Density of states near the Fermi level and maximum atomic spin moment of point defects in crystals that contain manganese

The table below lists 13 point defects in crystals that contain manganese with their density of states near the Fermi level and maximum atomic spin moment, all of them calculated with PBEsol in Quantum ESPRESSO.

| crystal | crystal structure | defect | DOS within 0.4 eV of the Fermi level (states/eV per atom) | max. spin moment of an atom (μB) |
|---|---|---|---|---|
| Mn3Ni3AsP2 | P-6 | 16.7% Bi | 0.684 | 2.53 |
| MnAl2Ni3 | P4/mmm | Pd-doped, cell of 24 atoms | 0.559 | 3.33 |
| Mn2AlB2 | Cmmm | Fe-doped, cell of 25 atoms | 0.568 | 1.20 |
| MnFeCo3Ni3 | P-4m2 | 16.7% Cu | 1.052 | 2.89 |
| MnS2 | Fd-3m | 12.5% Cr | 0.444 | 2.66 |
| Mn3CuAs2 | P4mm | 12.5% P | 0.623 | 2.99 |
| Mn2CuAgSb2 | P-4m2 | Te-doped, cell of 24 atoms | 0.559 | 3.64 |
| MnAlGe | P4/nmm | 25% Co | 0.512 | 1.69 |
| MnCoNi6 | P4/mmm | Mn-on-Ni antisite (next to 4 Mn and 8 Ni), cell of 32 atoms | 1.220 | 3.00 |
| Mg3MnNi2 | Fd-3m | Zn-doped, cell of 24 atoms | 0.604 | 2.92 |
| MnS | rock salt | Cd-doped, cell of 32 atoms | 0.575 | 3.78 |
| MnN | zinc blende | O-doped, cell of 32 atoms | 0.930 | 1.68 |
| MnO2 | P4_2/mnm | O vacancy, cell of 23 atoms | 0.322 | 2.62 |

If you run down the column, the Mn-on-Ni antisite in MnCoNi6 has the highest density of states near the Fermi level at 1.220 states/eV per atom, and the O vacancy in MnO2 has the lowest at 0.322 states/eV per atom. If you try to line up the densities of states near the Fermi level against the maximum atomic spin moments, no clear pattern comes out for these crystals. The 5 crystals that contain nickel have a mean density of states near the Fermi level of 0.824 states/eV per atom, while the others average 0.567 states/eV per atom.